This table holds the band gap and volume per atom that I calculated for 9 crystals of space group R-3c. The calculations were done with PBEsol in Quantum ESPRESSO. The mean atomic mass is not a result of the calculations. It follows directly from the formula.

\begin{tabular}{lrrr}
\hline
crystal & band gap (eV) & volume per atom (Å³) & mean atomic mass (u) \\
\hline
La2O3 & 3.69 & 17.192 & 65 \\
Au2Br3 & 0.00 & 25.151 & 127 \\
LaYO3 & 4.25 & 15.146 & 55 \\
Sc2O3 & 4.21 & 11.505 & 28 \\
Sr4ZrO6 & 3.61 & 15.422 & 49 \\
Y2O3 & 4.43 & 14.275 & 45 \\
Ag2I3 & 0.00 & 30.373 & 119 \\
CdGeO3 & 1.11 & 10.387 & 47 \\
LaAgO3 & 0.00 & 13.254 & 59 \\
\hline
\end{tabular}

The largest value of volume per atom in this set, 30.373 Å³, is that of Ag2I3. The smallest, 10.387 Å³, is that of CdGeO3. On the whole, a higher mean atomic mass goes with a larger volume per atom in this table.

This does not hold for LaAgO3 and Sr4ZrO6. Although LaAgO3 has the higher mean atomic mass (59 u against 49 u), its volume per atom of 13.254 Å³ is smaller than that of Sr4ZrO6, 15.422 Å³. For the series Sc2O3 11.505 Å³, Y2O3 14.275 Å³, La2O3 17.192 Å³, in which one element moves down its group, I find that the volume per atom increases steadily.